### Crystals with the rock-salt structure that contain oxygen: density, transverse speed of sound and lattice parameter a

Each of the 8 crystals with the rock-salt structure that contain oxygen in the table has its density, transverse speed of sound and lattice parameter a listed, as calculated with MACE-MPA-0 in MACE.

```
crystal  density (g/cm³)  transverse speed of sound (km/s)  a (Å)
CeO                 8.37                               2.9  4.985
LaO                 7.76                               2.9  5.100
ZnO                 6.64                               3.2  4.334
BaO                 5.83                               2.4  5.591
TiO                 5.49                               3.6  4.260
SrO                 4.90                               3.4  5.198
MgO                 3.47                               5.7  4.257
CaO                 3.30                               4.8  4.832
```

The density and the transverse speed of sound tend to move in opposite directions: a higher density usually comes with a lower transverse speed of sound. An exception appears with CeO (density 8.37 g/cm³, transverse speed of sound 2.9 km/s) and BaO (density 5.83 g/cm³, transverse speed of sound 2.4 km/s): the crystal with the higher density, CeO, has the higher transverse speed of sound. MgO tops the table in transverse speed of sound with 5.7 km/s, while BaO comes last with 2.4 km/s.